## Calculated mean nearest-neighbour distance and density of crystals that contain phosphorus

For this exercise I calculated the mean nearest-neighbour distance and density of 9 crystals that contain phosphorus with HSEsol, running the unnamed code, and collected the results in the table below. The mean atomic mass column is taken from the formula, not from the calculations.

\begin{tabular}{lrrrr}
\hline
crystal & structure & mean nearest-neighbour distance (Å) & density (g/cm³) & mean atomic mass (u) \\
\hline
GaAu5P & P4/mmm & 2.6537 & 14.938 & 155 \\
GaRh5P & P4/mmm & 2.4340 & 10.859 & 88 \\
MoP & NiAs type & 2.4273 & 7.594 & 63 \\
CrMoP2 & P-3m1 & 2.3261 & 6.837 & 52 \\
In5As2PN2 & R3m & 2.3361 & 6.009 & 78 \\
Ga5As2PN2 & R3m & 2.1379 & 5.432 & 56 \\
Cu3P & ReO3 type & 2.1749 & 4.471 & 55 \\
B5As2PN2 & R3m & 1.7508 & 4.413 & 26 \\
Al5As2PN2 & R3m & 2.1130 & 3.424 & 34 \\
\hline
\end{tabular}

I see a tendency for mean nearest-neighbour distance and density to go up together, with some exceptions. Compare In5As2PN2 with CrMoP2: with mean nearest-neighbour distance values of 2.3361 Å and 2.3261 Å, the mean nearest-neighbour distance of In5As2PN2 is larger. Its density, however, is lower, at 6.009 g/cm³ against 6.837 g/cm³. The largest mean nearest-neighbour distance in the table belongs to GaAu5P (2.6537 Å), the smallest to B5As2PN2 (1.7508 Å). Along B5As2PN2 1.7508 Å, Al5As2PN2 2.1130 Å, Ga5As2PN2 2.1379 Å, In5As2PN2 2.3361 Å only one element is replaced, each time by the next one down the same group, and the mean nearest-neighbour distance goes up every time.